**Computed band gaps for crystals that contain aluminium**

For 17 crystals that contain aluminium, the band gaps given below were calculated at the PBE0@PBE level using GPAW. All calculations start from geometries previously relaxed with r2SCAN. The values of mean atomic mass derive from the composition, not from the calculations.

| crystal | structure | mean atomic mass (u) | band gap (eV) |
|---|---|---|---|
| AlGa2InAs4 | Pm | 73 | 1.614 |
| AlIn3As2P2 | Cmm2 | 73 | 2.042 |
| AlGa4As5 | Imm2 | 68 | 2.068 |
| Al2SnPbO6 | I-42m | 48 | 2.097 |
| Al3SbAs2 | C222 | 59 | 2.121 |
| Al2BAsP2 | Imm2 | 34 | 2.255 |
| Al3SbAs2 | I-4m2 | 59 | 2.383 |
| Al2AsP | Ima2 | 40 | 2.608 |
| AlGa2In3N6 | Cm | 50 | 2.663 |
| Al5Ga2InAs2P6 | P1 | 45 | 2.886 |
| Al2Se3 | Cc | 58 | 3.587 |
| ZrAl2PbO6 | R32 | 45 | 4.280 |
| Ga3AlN4 | Cm | 37 | 4.367 |
| Al4CdO7 | C2/c | 28 | 5.620 |
| LuAlO3 | Imma | 50 | 7.108 |
| Al2SiO5 | Pnnm | 20 | 7.612 |
| AlNO4 | P3_121 | 17 | 8.628 |

In terms of band gap, AlNO4 (8.628 eV) and AlGa2InAs4 (1.614 eV) mark the two ends of the range. Crystals with a larger band gap tend to have a lower mean atomic mass. LuAlO3 and Al2BAsP2 run against this tendency. The band gap of LuAlO3 is larger (7.108 eV against 2.255 eV), yet its mean atomic mass is higher (50 u against 34 u). Averaged over the 6 crystals that contain oxygen, the band gap is 5.891 eV. For the remaining crystals the mean is 2.599 eV.